### Calculated gap between filled and empty levels and change in volume per atom of germanium-doped crystals that contain oxygen

Calculations with PBEsol in the unnamed plane-wave code give the gap between filled and empty levels and change in volume per atom of the 10 germanium-doped crystals that contain oxygen collected in the table.

```
crystal    crystal structure                      defect  gap between filled and empty levels (eV)  change in volume (%)
Y2Si2O7               P2_1/m  Ge-doped, cell of 44 atoms                                     4.786                 0.880
Ba3SiO5               I4/mcm  Ge-doped, cell of 72 atoms                                     3.435                 0.479
ZrO2                  P2_1/c  Ge-doped, cell of 24 atoms                                     0.771                 3.203
ZnSnO3                   R-3  Ge-doped, cell of 40 atoms                                     0.837                 1.956
Ba3BPO3             P6_3/mmc  Ge-doped, cell of 48 atoms                                     0.000                 0.369
Ba2In2O5                Ima2  Ge-doped, cell of 36 atoms                                     0.000                -2.300
SiO2                   I-42d  Ge-doped, cell of 24 atoms                                     1.384                 1.958
YAl3B4O12                R32  Ge-doped, cell of 40 atoms                                     0.777                 2.722
Bi2SeO2               I4/mmm  Ge-doped, cell of 25 atoms                                     0.000                 6.581
SnO2                    Pa-3  Ge-doped, cell of 48 atoms                                     0.792                -1.424
```

Looking down the column for change in volume per atom, we find the largest value for Ge-doped Bi2SeO2 (6.581 %) and the smallest for Ge-doped Ba2In2O5 (-2.300 %). In this table, change in volume per atom and gap between filled and empty levels show no clear relation to each other. The 3 crystals that contain barium have a mean change in volume per atom of -0.484 %, the others one of 2.268 %.